### Minimum direct gaps calculated for crystals that contain gallium

The following table contains calculated values of minimum direct gaps for 10 crystals that contain gallium. The calculations were carried out in GPAW 26.7.0 with LDA. Before these calculations, the crystal structures had been relaxed with PBEsol. No calculation is needed for the mean atomic mass, since it follows from the formula of each crystal.

\begin{tabular}{lrrr}
\hline
crystal & structure & mean atomic mass (u) & minimum direct gap (eV) \\
\hline
MgAlGaO4 & Imma & 26.4 & 4.0 \\
Al5Ga3N8 & Cm & 28.5 & 3.4 \\
GaAgO2 & R-3m & 52.4 & 1.9 \\
GaInO3 & R3m & 46.5 & 1.5 \\
Ga4CdSnO8 & F-43m & 45.6 & 1.5 \\
Ga4InN5 & I-4 & 46.4 & 1.3 \\
Al2Ga3InN6 & P3m1 & 38.5 & 1.1 \\
GaAl3As4 & P3m1 & 56.3 & 1.0 \\
AlGa2SbP2 & I-4m2 & 58.4 & 0.4 \\
AlGa2Sb3 & Imm2 & 88.6 & 0.3 \\
\hline
\end{tabular}

The largest minimum direct gap in the table is found for MgAlGaO4 (4.0 eV), and the smallest minimum direct gap for AlGa2Sb3 (0.3 eV). A higher mean atomic mass mostly goes with a smaller minimum direct gap in this table, but not in every case. The trend does not hold everywhere. Compared with Al2Ga3InN6, GaAgO2 has a higher mean atomic mass (52.4 u against 38.5 u), but its minimum direct gap is larger (1.9 eV against 1.1 eV).